Each row of the table is one of 16 crystals that contain arsenic. The columns give the volume per atom, formation energy, density and maximum zone-centre phonon frequency without LO shift. All entries were obtained with PET-MAD-S 1.6 in UPET 0.3.1.

| crystal | volume per atom (Å³) | formation energy (eV/atom) | density (g/cm³) | max. phonon at Γ, no LO shift (cm⁻¹) |
|---|---|---|---|---|
| Na3AsS3 (R3c) | 22.05 | −1.0317 | 2.583 | 356 |
| Al2GaAs2N (P3m1) | 18.45 | −0.4141 | 4.312 | 588 |
| AlIn2AsP2 (Cm) | 24.65 | −0.4713 | 4.418 | 409 |
| AlB3As2N2 (Cm) | 10.95 | −0.2156 | 4.499 | 905 |
| BaSn2AsP (P4mm) | 35.00 | −0.2977 | 4.561 | 226 |
| Al3Ga3As5N (Pm) | 20.34 | −0.4965 | 4.618 | 610 |
| BeGeAs2 (P3m1) | 20.05 | −0.1687 | 4.792 | 525 |
| In4B4As3P5 (Pmm2) | 18.67 | 0.0123 | 4.904 | 648 |
| BeSnAs2 (R3m) | 22.52 | −0.1766 | 5.117 | 457 |
| In5Sb3AsP (R3m) | 31.67 | −0.2523 | 5.481 | 301 |
| MgSn2As2 (R-3m) | 24.20 | −0.2606 | 5.649 | 202 |
| CdHgAsBr (R3m) | 31.52 | −0.3433 | 6.162 | 213 |
| In5AsN4 (Imm2) | 17.52 | −0.0705 | 6.681 | 554 |
| Ga2InBi2As (I-4m2) | 30.78 | −0.1076 | 6.719 | 221 |
| Hg2AsCl (R3m) | 30.36 | −0.2308 | 6.994 | 198 |
| RuAs4 (P2_1/c) | 18.92 | −0.2265 | 7.035 | 278 |

BaSn2AsP has the largest volume per atom of the table, 35.00 Å³. AlB3As2N2 has the smallest, 10.95 Å³. The table shows a tendency. A larger volume per atom usually comes with a lower maximum zone-centre phonon frequency without LO shift. In5Sb3AsP does not fit this pattern when set beside MgSn2As2. Its volume per atom is larger, 31.67 Å³ against 24.20 Å³. Its maximum zone-centre phonon frequency without LO shift is higher, 301 cm⁻¹ against 202 cm⁻¹. A further counterexample is BaSn2AsP compared with Hg2AsCl. The volume per atom of BaSn2AsP is 35.00 Å³. The volume per atom of Hg2AsCl is 30.36 Å³. Even so, the maximum zone-centre phonon frequency without LO shift of BaSn2AsP is higher: 226 cm⁻¹ for BaSn2AsP against 198 cm⁻¹ for Hg2AsCl. Taken together, the 4 crystals that contain nitrogen average 16.81 Å³ in volume per atom. The remaining crystals average 25.87 Å³.